## Formation energy, maximum atomic spin moment and degree of spin polarisation near the Fermi level for a set of crystals of space group P4/nmm

Calculations with PBEsol, performed in GPAW 26.7.0, yield the formation energy, maximum atomic spin moment and degree of spin polarisation near the Fermi level of the 6 crystals of space group P4/nmm listed below.

```
crystal	formation energy (eV/atom)	max. spin moment of an atom (μB)	degree of spin polarisation (%)
CeCuSb2	-0.667	0.373	64.8
Co2As	-0.147	0.563	58.9
Ti2Cu3	-0.135	0.197	5.2
NiPd	0.023	0.814	65.4
Co2Sb	0.031	0.988	49.0
MnAuSb	0.125	3.344	14.1
```

The highest formation energy in the table belongs to MnAuSb, with 0.125 eV/atom, and the lowest to CeCuSb2, with -0.667 eV/atom. A larger maximum atomic spin moment goes, as a rule, with a higher formation energy. Of CeCuSb2 and Ti2Cu3, it is CeCuSb2 that has the larger maximum atomic spin moment (0.373 μB, against 0.197 μB for Ti2Cu3). Its formation energy, however, is lower: -0.667 eV/atom against -0.135 eV/atom.